Densities of states near the Fermi level of crystals of two elements

Using LDA in Elk 10.4.9, densities of states near the Fermi level were calculated for 16 crystals of two elements, and the table gives the results. The crystal structures were relaxed beforehand with another method, PBEsol. Mean atomic masses are taken from the formula and are not results of the calculations.

```
crystal,mean atomic mass (u),DOS within 0.2 eV of the Fermi level (states/eV per atom)
TaN (NiAs type),97,0.2
LiGa (Fd-3m),38,0.2
HfOs (CsCl type),184,0.2
LiAu (CsCl type),102,0.3
Hg2Ge (antifluorite),158,0.4
Mg3In (Cu3Au type),47,0.4
PtPb (NiAs type),201,0.5
NbO2 (rutile),42,0.5
LuRh2 (cubic Laves),127,0.6
HfNi2 (cubic Laves),99,0.7
NbRe2 (CdI2 type),155,0.8
SrIr2 (cubic Laves),157,1.0
TaRu3 (Cu3Au type),121,1.1
NbCr2 (cubic Laves),66,1.1
Fe3Pd (Cu3Au type),68,1.2
La3Al (Cu3Au type),111,1.2
```

In this table the mean atomic mass and the density of states near the Fermi level show no clear relation. For Hg2Ge and SrIr2, similar values of mean atomic mass, 158 u and 157 u, come with distinct values of density of states near the Fermi level, 0.4 states/eV per atom and 1.0 states/eV per atom.